Computed ionisation energy and minimum direct gap for a set of films that contain selenium

I calculated the ionisation energy and minimum direct gap of 13 films that contain selenium with HSE06, using VASP, and the values are collected below. The geometries used here had been relaxed with PBEsol in advance.

```
crystal,crystal structure,film,ionisation energy (eV),minimum direct gap (eV)
MgCdSeS(11-20),R3m,8.3 Å,6.814,3.2
GaAgSe2(110),I-42d,4.2 Å,6.648,3.3
Zn3Cd2Se2S3(11-20),R3m,8.0 Å,6.647,3.1
ZnCdSeS(11-20),R3m,8.1 Å,6.492,2.9
ZnCd2SeS2(100),Imm2,6.1 Å,6.447,2.9
Mg3TeSeS(100),Imm2,10.7 Å,6.051,3.0
Zn2CdTe2Se(11-20),P3m1,6.4 Å,5.914,2.6
Cd2Hg3Te4Se(100),Imm2,9.1 Å,5.576,1.6
Hg2TeSe(010),Pmc2_1,7.7 Å,5.327,1.1
PbSe(110),rock salt,8.6 Å,5.024,1.7
Pb2SeS(100),Pmn2_1,8.6 Å,4.873,1.7
Pb3SeS2(001),Immm,12.7 Å,4.817,1.5
SnPb2TeSe2(010),Immm,13.1 Å,4.186,0.9
```

As a tendency, I see a higher ionisation energy in the crystals whose minimum direct gap is larger. One exception is Pb2SeS(100): its minimum direct gap is larger than that of Hg2TeSe(010) (1.7 eV against 1.1 eV), yet its ionisation energy is lower (4.873 eV against 5.327 eV).